For 6 crystals of space group P4mm, the mean nearest-neighbour distance and density were computed at the SevenNet-l3i5 level with SevenNet 0.13.0. The table gives the results. The mean atomic mass column is computed from the chemical formula alone.

| crystal | mean atomic mass (u) | mean nearest-neighbour distance (Å) | density (g/cm³) |
|---|---|---|---|
| Mn2Cu2SbAs | 72.27 | 2.55 | 7.7 |
| WSeO6 | 44.85 | 1.75 | 5.5 |
| MgCu3S4 | 42.90 | 2.35 | 3.9 |
| WTeO6 | 50.93 | 1.91 | 5.9 |
| Co2Cu2SbAs | 73.61 | 2.45 | 8.5 |
| WSO6 | 38.99 | 1.64 | 5.4 |

No crystal in the table exceeds the mean nearest-neighbour distance of Mn2Cu2SbAs, and none falls below that of WSO6. Crystals with a higher mean atomic mass mostly have a larger mean nearest-neighbour distance as well. Compare WSeO6 and MgCu3S4: the mean atomic mass is 44.85 u for WSeO6 and 42.90 u for MgCu3S4, while the mean nearest-neighbour distance is 1.75 Å and 2.35 Å. Against the tendency, the mean nearest-neighbour distance of WSeO6 is smaller.